We look at the density of states near the Fermi level and electron–phonon coupling constant of 15 crystals that contain titanium. The numbers are calculated, not measured. The method is PBEsol, and the program is the unnamed code. Unlike the other columns, the mean atomic mass is not computed. It is taken from the formula.

| crystal | mean atomic mass (u) | DOS within 0.2 eV of the Fermi level (states/eV per atom) | electron–phonon coupling λ |
|---|---|---|---|
| TiTa2N (P4/nmm) | 106 | 0.61 | 0.51 |
| TiTaMo2 (Heusler) | 105 | 1.15 | 0.69 |
| Ti3Pt (Pm-3n) | 85 | 1.19 | 0.69 |
| TiMo3 (Pm-3n) | 84 | 0.92 | 0.49 |
| Ti2CuMo (Heusler) | 64 | 0.79 | 0.33 |
| TiTaSi4 (F222) | 57 | 0.25 | 0.20 |
| Ti2InN (R3m) | 56 | 0.58 | 0.39 |
| TiTaVN3 (P-6) | 54 | 0.26 | 0.27 |
| TiSiGe (Fdd2) | 50 | 0.36 | 0.28 |
| Zr3TiN4 (Pm-3m) | 47 | 0.38 | 0.82 |
| TiNbAlC (P-6m2) | 45 | 0.34 | 0.22 |
| TiMoSi4 (F222) | 43 | 0.36 | 0.26 |
| ZrTiC2 (I4_1/amd) | 41 | 0.15 | 0.22 |
| TiNiSi2 (Pmn2_1) | 41 | 0.38 | 0.26 |
| Ti3CN2 (I4/mmm) | 31 | 0.34 | 0.48 |

- The largest electron–phonon coupling constant in the table is that of Zr3TiN4. The smallest is that of TiTaSi4.
- The electron–phonon coupling constant and the density of states near the Fermi level tend to go together. A larger electron–phonon coupling constant mostly comes with a higher density of states near the Fermi level.
- One exception is Zr3TiN4 against TiMo3. Zr3TiN4 has the larger electron–phonon coupling constant (0.82 against 0.49). Yet its density of states near the Fermi level is lower: 0.38 states/eV per atom against 0.92 states/eV per atom.
- Likewise, compare Ti3CN2 with TiNiSi2. The electron–phonon coupling constant of Ti3CN2 is 0.48, and that of TiNiSi2 is 0.26. The larger electron–phonon coupling constant belongs to Ti3CN2. The density of states near the Fermi level of Ti3CN2 is nevertheless lower, with 0.34 states/eV per atom against 0.38 states/eV per atom.
- The mean electron–phonon coupling constant is 0.25 for the 4 crystals that contain silicon. It is 0.46 for the others.